Crystals of four elements compared by formation energy, volume per atom and band gap

We calculated the formation energy, volume per atom and band gap of 20 crystals of four elements with HSE06, using VASP 6.6.1, and list them in the table.

```
crystal      structure  formation energy (eV/atom)  volume per atom (Å³)  band gap (eV)
Al3CuAs2Te2      P-4m2                      -0.560                 25.13           1.62
AlGaAg2S4        I-42m                      -0.725                 21.45           2.24
Ca6SiSnO2        Fm-3m                      -1.593                 21.74           0.44
BeCu2GeTe4         I-4                      -0.283                 25.64           0.81
Cu4SiGeS6           P1                      -0.498                 18.12           1.82
Ca8Bi3SbO2        Amm2                      -1.658                 26.44           1.52
In2CuAsSe2       I-4m2                      -0.514                 25.94           0.54
AgPbAsS3        P2_1/c                      -0.302                 24.12           2.05
Ca8Bi3PO2         Amm2                      -1.654                 25.58           1.66
Ti4Pd3PtGe4      P-43m                      -0.815                 17.18           0.96
Mg2SiGeO6         C2/m                      -2.411                  8.57           5.73
BaLiCuO2          Imma                      -1.747                 16.26           3.49
YAl2Cu3O6         C2/m                      -2.263                 11.56           3.42
Ga2CdGeAs4       I-42m                      -0.306                 24.07           0.81
Na4P3C4N          Pmm2                       0.428                 20.92           3.14
CaAu2SiS4         I222                      -0.852                 24.62           2.33
Ba2TaAlO6        Fm-3m                      -3.150                 12.59           5.19
Cd4SiGeO8         P2/m                      -1.536                 11.20           2.43
Sc3AlGa4As8         Pm                      -0.654                 25.12           1.44
Zr2HfTiS8         C222                      -1.505                 23.03           0.90
```

Of the crystals in the table, Ca8Bi3SbO2 has the largest volume per atom, at 26.44 Å³, while Mg2SiGeO6 has the smallest, at 8.57 Å³. Crystals with a larger volume per atom tend to have a smaller band gap. CaAu2SiS4 and Ti4Pd3PtGe4 provide a counterexample. The volume per atom of CaAu2SiS4 is larger (24.62 Å³ against 17.18 Å³), but the band gap of CaAu2SiS4 is larger (2.33 eV against 0.96 eV).